For a first look at crystals of four elements, the table shows the volume per atom and density of 15 of them, as calculated with SevenNet-l3i5 in SevenNet. You do not need a calculation for the mean atomic mass: it comes straight from the formula.

<table>
<tr><th>crystal</th><th>volume per atom (Å³)</th><th>density (g/cm³)</th><th>mean atomic mass (u)</th></tr>
<tr><td>Cs2Sn2Br3Cl3 (P4mm)</td><td>38.278</td><td>3.68</td><td>84.93</td></tr>
<tr><td>ZnHg4Te4Se (I-4)</td><td>34.099</td><td>7.10</td><td>145.71</td></tr>
<tr><td>Al2In4Sb3N3 (Cm)</td><td>21.661</td><td>5.88</td><td>76.71</td></tr>
<tr><td>TaNb2AsO10 (P4mm)</td><td>18.076</td><td>3.95</td><td>42.98</td></tr>
<tr><td>ZrTaW2Si4 (Pm)</td><td>15.286</td><td>10.21</td><td>94.02</td></tr>
<tr><td>ZnCd2CuO4 (P3m1)</td><td>14.443</td><td>6.00</td><td>52.22</td></tr>
<tr><td>Ti2NiPtSi2 (P2_1/m)</td><td>14.109</td><td>7.96</td><td>67.61</td></tr>
<tr><td>SrCaZr2O6 (I-42m)</td><td>13.981</td><td>4.82</td><td>40.61</td></tr>
<tr><td>Mn2SeSO8 (Amm2)</td><td>13.310</td><td>3.63</td><td>29.07</td></tr>
<tr><td>Mg6SeSO4 (P-3m1)</td><td>12.915</td><td>3.44</td><td>26.74</td></tr>
<tr><td>BaHfFe2O6 (R3)</td><td>12.905</td><td>6.74</td><td>52.35</td></tr>
<tr><td>Sr2TaAlO6 (P4/mmm)</td><td>12.394</td><td>6.42</td><td>47.92</td></tr>
<tr><td>KLaTi2O6 (I-42m)</td><td>12.151</td><td>5.05</td><td>36.97</td></tr>
<tr><td>ZnCuGe2O6 (R3)</td><td>10.221</td><td>6.01</td><td>37.02</td></tr>
<tr><td>ScAl2GaO6 (R3)</td><td>9.738</td><td>4.51</td><td>26.46</td></tr>
</table>

The largest volume per atom belongs to Cs2Sn2Br3Cl3 (38.278 Å³), and the smallest to ScAl2GaO6 (9.738 Å³). Crystals with a larger volume per atom mostly have a higher mean atomic mass as well.

Here is one case that does not fit: the volume per atom is 18.076 Å³ for TaNb2AsO10 and 14.109 Å³ for Ti2NiPtSi2, while the mean atomic mass is 42.98 u for TaNb2AsO10 and 67.61 u for Ti2NiPtSi2, so TaNb2AsO10 has the lower mean atomic mass of the two. The 10 crystals that contain oxygen have a mean volume per atom of 13.013 Å³. For the others, the mean is 24.687 Å³.